## Table of computed density and mean nearest-neighbour distance for crystals of space group Imma

Below we give the density and mean nearest-neighbour distance for 12 crystals of space group Imma, as calculated with vdW-DF-C09 in SIESTA 5.4.2. The mean atomic mass column reflects the composition only and is not a result of the calculations.

| crystal | density (g/cm³) | mean nearest-neighbour distance (Å) | mean atomic mass (u) |
|---|---|---|---|
| MoS3 | 4.3 | 2.2678 | 48 |
| MgSnO2 | 4.4 | 2.0772 | 44 |
| MgZnGeO4 | 5.2 | 1.8907 | 32 |
| GeSnO2 | 5.8 | 2.1354 | 56 |
| MoSe3 | 6.2 | 2.4820 | 83 |
| SrSnO3 | 6.3 | 2.1583 | 51 |
| SrRuO3 | 6.5 | 2.0799 | 47 |
| LaGa2 | 6.9 | 2.8197 | 93 |
| InCu | 8.5 | 2.6123 | 89 |
| InAg | 9.0 | 2.8801 | 111 |
| ZrWMo | 11.3 | 2.8252 | 124 |
| InAu | 12.6 | 2.9397 | 156 |

InAu has the highest density in the table (12.6 g/cm³), and MoS3 has the lowest density (4.3 g/cm³). A higher density mostly goes with a higher mean atomic mass in this set. The trend does not hold for SrRuO3 and GeSnO2. Although the density of SrRuO3 is higher (6.5 g/cm³ against 5.8 g/cm³), its mean atomic mass is lower (47 u against 56 u). A larger volume per atom explains why GeSnO2 is less dense than SrRuO3 even with heavier atoms. Its 15.99 Å³ per atom exceeds the 12.04 Å³ of SrRuO3, and density depends on mean atomic mass divided by volume per atom. For the 3 entries that contain indium, the average density comes to 10.0 g/cm³, while the remaining entries average 6.3 g/cm³.